**Table of band gaps for crystals of three elements**

The table lists the band gaps of 15 crystals of three elements, calculated with G0W0@PBE in VASP 6.6.1. These calculations were performed on structures previously relaxed with PBEsol. The mean atomic mass in the table was obtained from the chemical formula and was not a result of the calculations.

| crystal | mean atomic mass (u) | band gap (eV) |
|---|---|---|
| Na3Cl2F (I4/mmm) | 26.5 | 8.184 |
| Ca2BrCl3 (P-6m2) | 44.4 | 6.671 |
| ScNbO4 (Pc) | 33.6 | 4.040 |
| ZrTiO4 (Cmmm) | 33.8 | 3.574 |
| RbNbO3 (Amm2) | 45.3 | 3.522 |
| Ca2PI (P3m1) | 59.5 | 3.366 |
| CsRbSe (P4/nmm) | 99.1 | 3.283 |
| ZrTiO4 (R-3m) | 33.8 | 2.889 |
| Ga2InP3 (Imm2) | 57.9 | 2.071 |
| SrMg2As2 (P-3m1) | 57.2 | 1.937 |
| Ga2AsP (R3m) | 61.3 | 1.847 |
| GaAlAs2 (Pmc2_1) | 61.6 | 1.753 |
| TiCoAs (half-Heusler) | 60.6 | 1.672 |
| CaPbS2 (P4/mmm) | 77.8 | 0.978 |
| GePbC2 (P3m1) | 76.0 | 0.672 |

Of the crystals in the table, Na3Cl2F had the largest band gap (8.184 eV) and GePbC2 the smallest band gap (0.672 eV). In most cases, a larger band gap was accompanied by a lower mean atomic mass. For CsRbSe and TiCoAs, the relation was reversed: CsRbSe had the larger band gap (3.283 eV, compared with 1.672 eV), yet its mean atomic mass (99.1 u) was higher than that of TiCoAs (60.6 u). A further exception was found for RbNbO3 and ZrTiO4 (R-3m). Although the band gap of RbNbO3 was larger (3.522 eV vs. 2.889 eV), its mean atomic mass of 45.3 u was higher than the 33.8 u of ZrTiO4 (R-3m).